### Values of band gaps obtained for crystals of space group P-3m1

For 15 crystals of space group P-3m1, the band gaps were calculated with HSEsol using VASP, and the results are given in the following table. Prior to these calculations, PBEsol had been used to relax the crystal structures. The mean atomic mass given in the table was not a result of the calculations but followed from the chemical formula.

| crystal | mean atomic mass (u) | band gap (eV) |
|---|---|---|
| BaPb2P2 | 123 | 0.5 |
| SrCd2As2 | 92 | 0.9 |
| Zr3HfW2N6 | 75 | 0.0 |
| Mg3Sb2 | 63 | 0.7 |
| Mg3TeSe2 | 60 | 1.1 |
| Y2InN3 | 56 | 2.3 |
| In2O3 | 56 | 2.1 |
| LaYO3 | 55 | 5.4 |
| Zr4NbCrN6 | 49 | 0.0 |
| Rb4TiPtF12 | 45 | 4.9 |
| MoTe2O9 | 41 | 1.7 |
| Y3ScO6 | 41 | 4.8 |
| ScGa3O6 | 35 | 4.0 |
| LiCrS2 | 31 | 2.3 |
| YScAl2O6 | 28 | 5.6 |

A mean band gap of 4.8 eV was found for the 3 crystals that contain scandium, against 1.8 eV for the rest. On the whole, where the band gap was larger, the mean atomic mass was lower. One exception was LaYO3, whose band gap of 5.4 eV was larger than the 2.3 eV of LiCrS2, while its mean atomic mass, 55 u, was higher than that of LiCrS2, 31 u.

Not all of these crystals were necessarily accessible in practice. The calculations did not address this, and some structures were purely hypothetical.